## Crystals of three elements: net spin moment per atom and density of states near the Fermi level

The table lists 11 crystals of three elements with their net spin moment per atom and density of states near the Fermi level. I calculated all values with BLYP in Quantum ESPRESSO. Before these calculations, all structures were relaxed with PBEsol.

```
crystal	structure	net moment per atom (μB)	DOS within 0.2 eV of the Fermi level (states/eV per atom)
FePbO3	cubic perovskite	0.69	0.259
MnGa2Ir	P4/mmm	0.57	0.388
MnGa2Ru	P4/mmm	0.64	0.550
Al2CoNi	P4/mmm	0.13	0.573
Nb2VN3	I4/mmm	0.14	0.602
LaMnSi	P4/nmm	0.59	0.808
GaCo3Ge2	P6/mmm	0.08	0.857
LaCrSi	P4/nmm	0.81	0.906
ScMnCo	Imma	0.40	0.908
MnPd6Pt	P4/mmm	0.57	1.444
MnNi6Pt	P4/mmm	0.86	1.475
```

The largest net spin moment per atom in the table belongs to MnNi6Pt, at 0.86 μB, and the smallest to GaCo3Ge2, at 0.08 μB. The density of states near the Fermi level does not follow the net spin moment per atom in any clear way here. Mean net spin moment per atom: 0.20 μB for the 3 crystals that contain cobalt, 0.61 μB for all others.